### Computed maximum zone-centre phonon frequency without LO shift, minimum optical phonon frequency and mean nearest-neighbour distance for crystals of three elements

I calculated the maximum zone-centre phonon frequency without LO shift, minimum optical phonon frequency and mean nearest-neighbour distance of 8 crystals of three elements with AM05 in VASP and list the results in the table below.

```
crystal	structure	max. phonon at Γ, no LO shift (cm⁻¹)	min. optical phonon at Γ (cm⁻¹)	mean nearest-neighbour distance (Å)
Al2GeC	P6_3/mmc	606.07	65.17	2.2412
MgSc2C2	P-6m2	594.60	108.95	2.1835
NbNi2Si2	I4/mmm	554.87	166.27	2.3363
LiAgF2	P3m1	530.23	39.82	1.9325
SrMgO2	P4/mmm	475.99	-235.32	2.3987
LiMgSb	half-Heusler	397.91	139.79	2.7366
AlAgTe2	P3m1	290.10	57.91	2.7340
KAg2Sb	Heusler	181.73	45.27	3.0951
```

As a rule, though not without exceptions, the crystals with a larger mean nearest-neighbour distance are those whose maximum zone-centre phonon frequency without LO shift is lower. Compare Al2GeC and LiAgF2. The mean nearest-neighbour distance of Al2GeC is larger (2.2412 Å against 1.9325 Å), but its maximum zone-centre phonon frequency without LO shift is higher (606.07 cm⁻¹ against 530.23 cm⁻¹), contrary to the tendency. KAg2Sb shows the largest mean nearest-neighbour distance in the table, 3.0951 Å, while LiAgF2 shows the smallest, 1.9325 Å. Following common practice, I give imaginary phonon frequencies in the table as negative values, and each of them marks the structure as unstable in this form.